Computed maximum gap near the Fermi level, distance to the site's neighbours and change in volume per atom of gallium-doped crystals

The data set covers 16 gallium-doped crystals. For each crystal it gives maximum gap near the Fermi level, distance to the site's neighbours and change in volume per atom, calculated with LDA using VASP 6.6.1.

| crystal | crystal structure | defect | max. gap near the Fermi level (eV) | mean distance to neighbours (Å) | change in volume (%) |
|---|---|---|---|---|---|
| SiO2 | I-42d | Ga-doped, +1% biaxial strain in the (001) plane, cell of 24 atoms | 5.3 | 1.7949 | 3.053 |
| Mg2SiGeO6 | R3 | Ga-doped, cell of 40 atoms | 4.6 | 1.9579 | 1.894 |
| MgZn3Se3S | Pm | Ga-doped, cell of 32 atoms | 1.2 | 2.5244 | 1.394 |
| HfGeO4 | Cmmm | Ga-doped, cell of 24 atoms | 2.1 | 1.9988 | 1.120 |
| MgO | P4_2/mnm | Ga-doped, cell of 32 atoms | 3.2 | 1.8889 | 0.965 |
| K2PtS2 | Immm | Ga-doped, cell of 35 atoms | 1.2 | 2.3438 | 0.762 |
| Zn2GeSnO6 | R3 | Ga-doped, cell of 40 atoms | 1.7 | 1.9308 | 0.591 |
| InAlN2 | P3m1 | Ga-doped, cell of 36 atoms | 1.0 | 1.9907 | 0.391 |
| AlN | wurtzite | Ga-doped, cell of 48 atoms | 4.2 | 1.9287 | 0.351 |
| Al2CdS4 | I-4 | Ga-doped, cell of 35 atoms | 2.8 | 2.2670 | 0.019 |
| ZnGeP2 | I-42d | Ga-doped, cell of 32 atoms | 1.0 | 2.3242 | -0.111 |
| Al3AsP2 | Imm2 | Ga-doped, cell of 30 atoms | 1.3 | 2.3736 | -0.138 |
| Cd8Se3S5 | Pm | Ga-doped, cell of 32 atoms | 0.5 | 2.3948 | -0.223 |
| InP | zinc blende | Ga-doped, cell of 32 atoms | 0.6 | 2.3700 | -1.393 |
| Ge3Sn3N8 | Pm | Ga-doped, cell of 28 atoms | 1.2 | 1.8865 | -1.420 |
| InAgO2 | R-3m | Ga-doped, cell of 28 atoms | 0.4 | 1.9997 | -2.872 |

A larger change in volume per atom tends to go with a larger maximum gap near the Fermi level. Ga-doped MgZn3Se3S and Ga-doped AlN run against this tendency. The change in volume per atom of Ga-doped MgZn3Se3S is larger, at 1.394 % against 0.351 %. Yet its maximum gap near the Fermi level is smaller, at 1.2 eV against 4.2 eV. Ga-doped K2PtS2 and Ga-doped Al2CdS4 likewise break the pattern. The change in volume per atom is larger for Ga-doped K2PtS2 (0.762 %) than for Ga-doped Al2CdS4 (0.019 %). The maximum gap near the Fermi level of Ga-doped K2PtS2 (1.2 eV) is still smaller than that of Ga-doped Al2CdS4 (2.8 eV). The maximum gap near the Fermi level ranges from 0.4 eV for Ga-doped InAgO2 to 5.3 eV for Ga-doped SiO2. The 3 crystals that contain indium have a mean maximum gap near the Fermi level of 0.7 eV. The others have a mean of 2.3 eV.